**Calculated volume per atom, density and formation energy of crystals that contain bismuth**

The values in this table come from PBE calculations in Quantum ESPRESSO 7.5 and cover the volume per atom, density and formation energy of 11 crystals that contain bismuth. Unlike the other columns, the mean atomic mass requires no calculation beyond the formula.

| crystal | mean atomic mass (u) | volume per atom (Å³) | density (g/cm³) | formation energy (eV/atom) |
|---|---|---|---|---|
| Ba3BiAs (P6_3/mmc) | 139 | 43.70 | 5.288 | -0.861 |
| Cs4TaBiCl12 (P-3m1) | 75 | 37.66 | 3.300 | -1.672 |
| Ge2BiSbTe5 (P1) | 124 | 32.96 | 6.236 | -0.097 |
| Cs4TaBiH12 (P-3m1) | 52 | 20.20 | 4.264 | 0.159 |
| La2TiBiO6 (P4/mmm) | 63 | 15.08 | 6.944 | -2.315 |
| ScBiO3 (P4mm) | 60 | 14.89 | 6.736 | -2.272 |
| K2TaBiO6 (Fm-3m) | 56 | 14.02 | 6.684 | -1.819 |
| BiFeO3 (P4mm) | 63 | 13.97 | 7.436 | -1.189 |
| BiFeO3 (R3m) | 63 | 13.31 | 7.805 | -1.210 |
| YGa2BiO6 (R3) | 53 | 12.13 | 7.301 | -2.043 |
| Fe2RuBiO6 (R3) | 52 | 11.86 | 7.252 | -1.053 |

Fe2RuBiO6 marks the lower end of the volume per atom values with 11.86 Å³, and Ba3BiAs the upper end with 43.70 Å³. Crystals with a higher density mostly have a smaller volume per atom. Counter to this tendency, the volume per atom of La2TiBiO6 (15.08 Å³) is larger than that of K2TaBiO6 (14.02 Å³), even though the density of La2TiBiO6 is higher (6.944 g/cm³ vs 6.684 g/cm³). La2TiBiO6 has the larger volume per atom, yet it is denser than K2TaBiO6. Its atoms are heavier on average, 63 u against 56 u, and since density is the mean atomic mass divided by the volume per atom, this accounts for the difference. Among the 7 crystals that contain oxygen, the mean volume per atom is 13.61 Å³, against 33.63 Å³ for all other entries.